Crystals that contain palladium: Young's modulus and elastic constant C13

LAMMPS was used to calculate Young's modulus and elastic constant C13 at the EAM level for 12 crystals that contain palladium, and the table reports the values obtained.

```
crystal             Young's modulus (GPa)  C13 (GPa)
Ag3Au2Pd3 (P4mm)                      103      127.5
FeCoPd2 (I-4m2)                       147      168.4
FeNi4Pd (P-3m1)                       156       89.1
FeCoPd2 (P4/mmm)                      160      167.1
Co2Cu4PdPt (P4mm)                     127      120.9
FeAgPd6 (P4/mmm)                      134      162.0
Co2NiPd2 (R3m)                        154      113.3
FeCo2Pd2 (R3m)                        151      114.6
Co3Ni2Pd2 (R3m)                       150      104.1
Ni3Pd (R-3m)                          158       93.7
Fe2Co3Pd3 (P-4m2)                     147      157.9
FeCo3Ni3Pd (P-4m2)                    157      143.3
```

Elastic constant C13 ranges from 89.1 GPa for FeNi4Pd to 168.4 GPa for FeCoPd2 (I-4m2). In this set of crystals, elastic constant C13 shows no clear dependence on Young's modulus.